Table of minimum direct gap and effective electron mass for crystals that contain antimony

Below are 6 crystals that contain antimony, each with its minimum direct gap and effective electron mass as calculated with r2SCAN in VASP. The crystal structures were relaxed beforehand with r2SCAN+D3(BJ), a different method from the one used here.

```
crystal,structure,minimum direct gap (eV),electron mass (mₑ)
BiSbS3,Cm,1.22,0.295
Sb2Te2S,Cm,0.69,0.174
Bi2Sb4Te3Se6,C2/m,0.63,0.130
Bi2Sb2Te5Se,R3m,0.47,0.163
BiSbTe2Se,Pm,0.41,0.172
BiSbTe2Se,P2/m,0.31,0.098
```

The minimum direct gap ranges from 0.31 eV for BiSbTe2Se (P2/m) up to 1.22 eV for BiSbS3. Crystals with a larger minimum direct gap mostly have a larger effective electron mass too. Bi2Sb4Te3Se6 and BiSbTe2Se (Pm) go against this. Bi2Sb4Te3Se6 has the larger minimum direct gap, 0.63 eV to 0.41 eV, while its effective electron mass of 0.130 mₑ is smaller than the 0.172 mₑ of BiSbTe2Se (Pm).